# Calculated volume per atom and density for crystals of space group Cc that contain oxygen

In this exercise we look at 13 crystals of space group Cc that contain oxygen. Their volume per atom and density were calculated with PET-OMat-S, using UPET, and are listed in the table. One column is not a calculated result: the mean atomic mass, which is fixed by the formula.

| crystal | volume per atom (Å³) | mean atomic mass (u) | density (g/cm³) |
|---|---|---|---|
| NbVO5 | 11.83 | 32.0 | 4.489 |
| Ti2N2O | 10.61 | 27.9 | 4.375 |
| P2Te2O9 | 13.90 | 35.5 | 4.239 |
| Ga2PbO4 | 15.84 | 58.7 | 6.148 |
| Li2VO3 | 8.81 | 18.8 | 3.545 |
| SiO2 | 15.68 | 20.0 | 2.120 |
| Li2CrO3 | 8.52 | 19.0 | 3.700 |
| Ge2PNO | 17.07 | 41.2 | 4.012 |
| Mg2VAlO6 | 11.78 | 22.3 | 3.136 |
| Na4FeO3 | 15.47 | 24.5 | 2.628 |
| Ba2TiOF6 | 16.16 | 45.3 | 4.649 |
| Mg2ScVO6 | 12.06 | 24.1 | 3.311 |
| SiGeN2O | 13.16 | 28.9 | 3.653 |

- At the top of the range of volume per atom is Ge2PNO with 17.07 Å³. At the bottom is Li2CrO3 with 8.52 Å³.
- In most cases, a crystal with a higher mean atomic mass also has a larger volume per atom.
- Compare NbVO5 with SiO2. The mean atomic mass of NbVO5 is higher (32.0 u against 20.0 u), while its volume per atom is smaller (11.83 Å³ against 15.68 Å³).
- For the 4 crystals that contain vanadium, the volume per atom averages 11.12 Å³. The other crystals average 14.05 Å³.